**Reading a table of crystals of two elements: net spin moment per atom and formation energy**

We begin with a table of 14 crystals of two elements, giving the net spin moment per atom and formation energy of each as calculated with PBEsol in the program ABINIT 10.8.3.

| crystal | structure | net moment per atom (μB) | formation energy (eV/atom) |
|---|---|---|---|
| FeCo | CsCl type | 2.3 | -0.03 |
| FeNi | P4/mmm | 1.6 | -0.07 |
| MnFe | CsCl type | 1.5 | 0.08 |
| Co2Ir | CdI2 type | 1.1 | 0.09 |
| CoRh | Pm | 1.0 | 0.08 |
| NiCl | rock salt | 0.5 | -0.01 |
| Zr3V | Fm-3m | 0.5 | 0.18 |
| CeTe | rock salt | 0.4 | -1.32 |
| TiP | WC type | 0.4 | -1.08 |
| CeMg2 | cubic Laves | 0.3 | 0.08 |
| Ag3Ru | Cmmm | 0.2 | 0.37 |
| TiP | P6_3/mmc | 0.1 | -1.15 |
| MnHg | CsCl type | 0.0 | 0.27 |
| MnPt | P4/mmm | 0.0 | -0.40 |

Setting the formation energy against the net spin moment per atom, we find no consistent pattern in these crystals. The 3 crystals that contain iron have a mean net spin moment per atom of 1.8 μB, while the others average 0.4 μB.